Calculated longitudinal speed of sound, density and elastic constant C12 for crystals of four elements

I ran 7 crystals of four elements through VASP at the PBE level. The table gives their longitudinal speed of sound, density and elastic constant C12. Measured volumes are usually a little smaller than those from PBE. So the densities here are likely a little low. These calculations do not show whether all of these crystals can be made. Some exist only on paper.

```
crystal,longitudinal speed of sound (km/s),density (g/cm³),C12 (GPa)
YScInN3 (P-3m1),7.1,6.15,97.9
Al3Ga2InP6 (P31m),6.4,3.33,51.2
BaZr2PbO6 (P4/mmm),6.2,6.92,86.6
Sc2ZnN2F2 (F-43m),6.1,3.92,81.3
AlIn2AsP2 (P3m1),5.0,4.29,39.1
CsLiWO4 (F-43m),3.5,4.10,28.4
Ge2SnTeSe2 (P3m1),3.3,5.66,21.6
```

The elastic constant C12 ranges from 21.6 GPa for Ge2SnTeSe2 to 97.9 GPa for YScInN3. There is a rough trend. A higher longitudinal speed of sound mostly comes with a higher elastic constant C12. The trend breaks for Al3Ga2InP6 and BaZr2PbO6. Their longitudinal speeds of sound are 6.4 km/s and 6.2 km/s, their elastic constants C12 51.2 GPa and 86.6 GPa. So Al3Ga2InP6 has the higher longitudinal speed of sound but a lower elastic constant C12.